The table lists the maximum zone-centre phonon frequency without LO shift and density of 16 crystals that contain gallium, calculated with MACE-MPA-0 in MACE 0.3.16.

| crystal | structure | max. phonon at Γ, no LO shift (cm⁻¹) | density (g/cm³) |
|---|---|---|---|
| AlGaBi2 | Pmc2_1 | 247.9 | 6.5 |
| Zn4Al7Ga | R3m | 250.6 | 4.1 |
| GaWP | C2 | 316.3 | 11.0 |
| Ga4BSb2As3 | R3m | 449.1 | 5.3 |
| Y6ScGaN8 | P2/m | 568.1 | 5.7 |
| Ga2CO | P3m1 | 571.7 | 5.5 |
| YGa2InN4 | I-4m2 | 584.2 | 6.8 |
| GaBSbN | P3m1 | 595.6 | 5.6 |
| V3Ga2Fe3C2 | P-4m2 | 640.9 | 7.0 |
| LaYGa2O6 | I-42m | 697.6 | 6.6 |
| Al5GaN6 | P31m | 716.9 | 3.7 |
| LuGaO3 | Imm2 | 722.9 | 8.5 |
| YAl4Ga3N8 | Cm | 757.4 | 4.5 |
| GaCuW2O8 | P2 | 783.0 | 7.6 |
| Sr3GaPO7 | P6_3mc | 1128.6 | 4.0 |
| CaGaSiH | P3m1 | 1170.9 | 3.4 |

The table shows no clear relation between maximum zone-centre phonon frequency without LO shift and density. For Al5GaN6 the maximum zone-centre phonon frequency without LO shift is 716.9 cm⁻¹, for LuGaO3 it is 722.9 cm⁻¹, almost the same. The density, by contrast, is 3.7 g/cm³ for Al5GaN6 and 8.5 g/cm³ for LuGaO3.